Crystals that contain gold and their computed density of states near the Fermi level, Fermi velocity and volume per atom

The table below lists density of states near the Fermi level, Fermi velocity and volume per atom for 10 crystals that contain gold, all calculated with AM05 in SIESTA.

| crystal | DOS within 0.2 eV of the Fermi level (states/eV per atom) | mean Fermi velocity (×10⁵ m/s) | volume per atom (Å³) |
|---|---|---|---|
| Co3Au (Cu3Au type) | 1.1 | 3.255 | 12.043 |
| La2AuPt (Amm2) | 0.8 | 4.609 | 25.459 |
| AuSbAsCl (R3m) | 0.7 | 4.953 | 23.823 |
| YCdAu2 (Heusler) | 0.5 | 7.316 | 19.947 |
| CuAuO2 (R-3m) | 0.5 | 3.292 | 14.187 |
| In2Au (antifluorite) | 0.3 | 11.788 | 23.354 |
| InAg2Au (P4/mmm) | 0.3 | 12.233 | 17.741 |
| AgAu3 (P-3m1) | 0.3 | 13.055 | 16.899 |
| CuAu2Sn (Heusler) | 0.3 | 9.540 | 17.445 |
| GaAuTeSe (R3m) | 0.2 | 3.443 | 28.249 |

Of all entries, GaAuTeSe has the largest volume per atom, at 28.249 Å³, and Co3Au the smallest, at 12.043 Å³. In this table, the volume per atom and the density of states near the Fermi level show no clear relation to each other.